## Computed density and mean nearest-neighbour distance: crystals of space group P-62m

For 11 crystals of space group P-62m, density and mean nearest-neighbour distance were calculated with PBEsol, using VASP.

```
crystal     density (g/cm³)  mean nearest-neighbour distance (Å)
Ta2VN3                 11.8                                1.993
Ti2W3SiC6               9.0                                1.999
Ga2InHg3C3              9.4                                2.147
Ni2As                   8.8                                2.331
ThK2F6                  5.0                                2.397
V10Si3Ge3               6.3                                2.428
YGaSn                   6.8                                2.769
CaAgGe                  5.9                                2.819
YGaPb                   8.4                                2.867
CeCdPd                  9.1                                2.869
SnBi5                  10.9                                3.414
```

The highest density belongs to Ta2VN3 (11.8 g/cm³), the lowest to ThK2F6 (5.0 g/cm³). In this table the density and the mean nearest-neighbour distance show no clear relation. Ti2W3SiC6 and CeCdPd have nearly the same density, 9.0 g/cm³ and 9.1 g/cm³, but their mean nearest-neighbour distance differs clearly: 1.999 Å against 2.869 Å.